**Crystals that contain iron: density and volume per atom**

I calculated the density and volume per atom of 11 crystals that contain iron with SevenNet-l3i5, using SevenNet, and the table lists the results. Of the quantities listed, only the mean atomic mass is not a calculated value, because it is given by the formula.

| crystal | density (g/cm³) | volume per atom (Å³) | mean atomic mass (u) |
|---|---|---|---|
| Fe2PO5 (I4_1/amd) | 4.0 | 11.61 | 27.8 |
| Mn3FeP4 (Pm) | 6.1 | 11.81 | 43.1 |
| FeCo2Ni (P2/m) | 8.6 | 11.18 | 58.1 |
| GaFe3 (Cu3Au type) | 8.1 | 12.19 | 59.3 |
| Fe3Co10Pd (P3m1) | 9.5 | 10.79 | 61.7 |
| NbMnFe4 (P-6m2) | 8.1 | 12.61 | 61.9 |
| NbFe3 (Fm-3m) | 8.4 | 12.94 | 65.1 |
| FeCo2Se4 (C2/m) | 7.0 | 16.66 | 69.9 |
| FeBiBr (Pmn2_1) | 8.7 | 22.01 | 114.9 |
| FeW (CsCl type) | 15.2 | 13.07 | 119.8 |
| FeSnPb (Ima2) | 10.1 | 20.97 | 127.3 |

Of the crystals listed, FeBiBr has the largest volume per atom, 22.01 Å³, and Fe3Co10Pd the smallest, 10.79 Å³. I see a general tendency for the mean atomic mass to be higher in crystals whose volume per atom is larger. The tendency does not hold for Mn3FeP4 and Fe3Co10Pd: with 11.81 Å³ the volume per atom of Mn3FeP4 is larger than the 10.79 Å³ of Fe3Co10Pd, while the mean atomic mass of Mn3FeP4, 43.1 u, is lower than that of Fe3Co10Pd, 61.7 u. The volume per atom hardly differs between NbFe3 (12.94 Å³) and FeW (13.07 Å³), yet the mean atomic mass does: 65.1 u against 119.8 u.